For 10 tin-doped crystals, the maximum gap near the Fermi level, maximum atomic spin moment, change in volume per atom and distance to the site's neighbours were calculated with r2SCAN in the unnamed plane-wave code. The values are collected in the following table.

| crystal | crystal structure | defect | max. gap near the Fermi level (eV) | max. spin moment of an atom (μB) | change in volume (%) | mean distance to neighbours (Å) |
|---|---|---|---|---|---|---|
| BeTe | zinc blende | Sn-doped, cell of 54 atoms | 1.273 | 0.34 | 0.11 | 2.51 |
| PbSb2S3O3 | Cm | Sn-doped, cell of 27 atoms | 1.412 | 0.31 | 0.65 | 2.09 |
| Y2O3 | C2/m | Sn-doped, cell of 30 atoms | 1.839 | 0.17 | 0.50 | 2.45 |
| Ca2Nb2O7 | Fd-3m | Sn-doped, cell of 44 atoms | 2.712 | 0.25 | 0.15 | 2.04 |
| CaAl2O4 | P2_1/m | Sn-doped, cell of 28 atoms | 3.227 | 0.17 | 5.60 | 2.16 |
| Sc2AlGaO6 | R3 | Sn-doped, cell of 40 atoms | 3.494 | 0.16 | 2.31 | 2.19 |
| Na3VO4 | I-42m | Sn-doped, +2.4% biaxial strain in the (001) plane, cell of 32 atoms | 3.890 | 0.19 | 2.99 | 1.96 |
| LiNbO3 | R-3 | Sn-doped, cell of 40 atoms | 4.054 | 0.22 | 0.56 | 2.07 |
| Ba3Nb2O8 | R-3m | Sn-doped, cell of 26 atoms | 4.163 | 0.28 | 0.21 | 1.95 |
| LaAsO4 | I4_1/a | Sn-doped, cell of 24 atoms | 4.411 | 0.15 | 3.22 | 1.96 |

- Of all entries, Sn-doped CaAl2O4 shows the largest change in volume per atom and Sn-doped BeTe the smallest, with values of 5.60 % and 0.11 %.
- The table shows a tendency for the maximum atomic spin moment to be smaller in crystals whose change in volume per atom is larger.
- Sn-doped PbSb2S3O3 and Sn-doped Y2O3 run against this tendency. Sn-doped PbSb2S3O3 has the larger change in volume per atom of the two (0.65 % and 0.50 %), while its maximum atomic spin moment is larger (0.31 μB and 0.17 μB).
- Of the crystals in the table, 3 contain niobium. Their mean change in volume per atom is 0.31 %, against 2.20 % for the others.